We run VASP with PBE on 15 crystals of three elements and report their calculated elastic constant C11 and bulk modulus in the table.

```json
[
  {"crystal": "Nb3AlN4", "structure": "Pm-3m", "C11 (GPa)": 563.7, "bulk modulus (GPa)": 276.2},
  {"crystal": "ZrRu3C", "structure": "Pm-3m", "C11 (GPa)": 514.2, "bulk modulus (GPa)": 261.8},
  {"crystal": "TiMoN", "structure": "R3m", "C11 (GPa)": 377.1, "bulk modulus (GPa)": 225.8},
  {"crystal": "Sc2Ti2O7", "structure": "Fd-3m", "C11 (GPa)": 364.2, "bulk modulus (GPa)": 191.2},
  {"crystal": "TiAlRu2", "structure": "Heusler", "C11 (GPa)": 333.1, "bulk modulus (GPa)": 210.6},
  {"crystal": "TaNiSi", "structure": "half-Heusler", "C11 (GPa)": 276.4, "bulk modulus (GPa)": 186.8},
  {"crystal": "Mg3SO2", "structure": "P-3m1", "C11 (GPa)": 210.2, "bulk modulus (GPa)": 112.0},
  {"crystal": "FeNi2Si", "structure": "Heusler", "C11 (GPa)": 190.9, "bulk modulus (GPa)": 190.4},
  {"crystal": "Sc2AgAu", "structure": "Heusler", "C11 (GPa)": 120.3, "bulk modulus (GPa)": 93.4},
  {"crystal": "Si3GeSn2", "structure": "P3m1", "C11 (GPa)": 110.7, "bulk modulus (GPa)": 58.6},
  {"crystal": "Sc2PI3", "structure": "P4/mmm", "C11 (GPa)": 98.5, "bulk modulus (GPa)": 45.2},
  {"crystal": "BaMg2Bi2", "structure": "P-3m1", "C11 (GPa)": 60.4, "bulk modulus (GPa)": 31.9},
  {"crystal": "ZnAl2Se4", "structure": "I-4", "C11 (GPa)": 57.1, "bulk modulus (GPa)": 38.2},
  {"crystal": "Ga2HgSe4", "structure": "I-4", "C11 (GPa)": 46.2, "bulk modulus (GPa)": 31.1},
  {"crystal": "K5Sr2P3", "structure": "I4/mmm", "C11 (GPa)": 36.1, "bulk modulus (GPa)": 19.8}
]
```

A higher elastic constant C11 tends to go with a higher bulk modulus in this set. An exception is Sc2Ti2O7, whose elastic constant C11 of 364.2 GPa is higher than that of TiAlRu2 (333.1 GPa), while its bulk modulus, 191.2 GPa, is lower than that of TiAlRu2, 210.6 GPa. The table places Nb3AlN4 at the top in bulk modulus, with 276.2 GPa, and K5Sr2P3 at the bottom, with 19.8 GPa. For the 3 crystals that contain titanium, the mean bulk modulus is 209.2 GPa, while the remaining crystals average 112.1 GPa.